### Table of change in volume per atom and distance to the site's neighbours for point defects in crystals that contain sulfur

In the table, 12 point defects in crystals that contain sulfur are listed together with their change in volume per atom and distance to the site's neighbours, obtained from PET-OMat-S calculations performed in UPET 0.3.1.

| crystal | crystal structure | defect | change in volume (%) | mean distance to neighbours (Å) |
|---|---|---|---|---|
| Zn3CdHg2S6 | P3m1 | B-doped, cell of 36 atoms | −1.67 | 2.013 |
| CdS | zinc blende | Be-doped, cell of 32 atoms | −3.57 | 2.182 |
| PtS | P4_2/mmc | 12.5% As, −0.75% biaxial strain in the (001) plane | 1.60 | 2.366 |
| MgCu3Se2S2 | P3m1 | Ag-doped, cell of 32 atoms | −0.16 | 2.484 |
| MgS | wurtzite | 2.78% As | 0.68 | 2.508 |
| AlCuSeS | Cm | Sb-doped, −2.25% biaxial strain in the (11-20) plane, cell of 36 atoms | 0.59 | 2.583 |
| Zr2Hf2Si4Se3S | I4mm | Ga-doped, cell of 48 atoms | 0.19 | 2.698 |
| CsLaS2 | R-3m | Cd-doped, cell of 28 atoms | −1.66 | 2.903 |
| YS | rock salt | Te-doped, cell of 32 atoms | 2.58 | 2.962 |
| Mg2Pb4Se3S3 | Cm | Sb-doped, cell of 24 atoms | 2.13 | 3.075 |
| Ag2HgGeTe3S | Cm | Cl-doped, cell of 32 atoms | 3.12 | 3.091 |
| K2LiAgS2 | P-4m2 | Rb-doped, cell of 24 atoms | 1.22 | 3.361 |

The distances to the site's neighbours range from 2.013 Å for B-doped Zn3CdHg2S6 to 3.361 Å for Rb-doped K2LiAgS2. When the crystals are compared in pairs, the one with the larger distance to the site's neighbours usually also has the larger change in volume per atom. Compare Cd-doped CsLaS2 and PtS with 12.5% As: the distance to the site's neighbours is larger for Cd-doped CsLaS2 (2.903 Å against 2.366 Å), whereas the change in volume per atom of Cd-doped CsLaS2 is smaller (−1.66 % against 1.60 %). This does not follow the tendency.